Using PBEsol+DMFT in w2dynamics, we calculated the quasiparticle mass enhancement and Sommerfeld coefficient of 6 crystals of space group Cmcm that contain molybdenum, and the results are collected in the table below. The structures used here come from an earlier relaxation with r2SCAN, a different method from the one used for the values. The DMFT results are for the paramagnetic state at 600 K.

```
crystal,mass enhancement,Sommerfeld coefficient γ (mJ/(K²·mol of atoms))
MoSi2,1.06,0.9
W3Mo,1.02,1.1
MoB,1.09,1.2
Ta3Mo,1.02,2.3
Nb3Mo,1.11,2.6
V3Mo,1.30,3.9
```

As a loose trend, the Sommerfeld coefficient is larger in those crystals whose quasiparticle mass enhancement is larger. One pair that breaks the pattern is MoSi2 and Ta3Mo. Although MoSi2 has a larger quasiparticle mass enhancement (1.06, compared with 1.02 for Ta3Mo), its Sommerfeld coefficient is smaller (0.9 mJ/(K²·mol of atoms), compared with 2.3 mJ/(K²·mol of atoms)). Where only one element changes, going down a group of the periodic table, the quasiparticle mass enhancement drops each time (V3Mo 1.30, Nb3Mo 1.11, Ta3Mo 1.02).